**Calculated band gap and mean nearest-neighbour distance of films with (11-20) faces that contain tellurium**

Below are 11 films with (11-20) faces that contain tellurium. Their band gap and mean nearest-neighbour distance come from PBE calculations run in the unnamed code.

| crystal | crystal structure | film | band gap (eV) | mean nearest-neighbour distance (Å) |
|---|---|---|---|---|
| Mg2Cd2TeSe3(11-20) | P3m1 | 4.4 Å | 2.491 | 2.5813 |
| ZnCdTeSe(11-20) | R3m | 6.6 Å | 1.519 | 2.5364 |
| Cd5Te4Se(11-20) | R3m | 6.9 Å | 1.432 | 2.7622 |
| Zn2Cd2Te3Se(11-20) | R3m | 8.9 Å | 1.419 | 2.6375 |
| Hg5Te3Se2(11-20) | R3m | 4.6 Å | 1.191 | 2.6970 |
| HgZnTe2(11-20) | R3m | 6.8 Å | 1.041 | 2.6863 |
| Sn4PbTe2S3(11-20) | R3m | 8.6 Å | 0.964 | 2.7666 |
| CdHg2Te2Se(11-20) | P3m1 | 9.2 Å | 0.822 | 2.7336 |
| Pb4TeSeS2(11-20) | R3m | 6.6 Å | 0.725 | 2.7600 |
| GeTe(11-20) | R3m | 12.7 Å | 0.679 | 2.8066 |
| GeSn2Te2Se(11-20) | P3m1 | 6.5 Å | 0.550 | 2.7387 |

Crystals with a larger band gap mostly have a smaller mean nearest-neighbour distance, though not in every case. Compare Cd5Te4Se(11-20) and HgZnTe2(11-20): the band gap is 1.432 eV for Cd5Te4Se(11-20) and 1.041 eV for HgZnTe2(11-20), while the mean nearest-neighbour distance is 2.7622 Å and 2.6863 Å. So here the larger band gap goes with the larger mean nearest-neighbour distance. Split by whether they contain cadmium, the crystals give mean band gaps of 1.537 eV (the 5 that do) and 0.858 eV (the rest).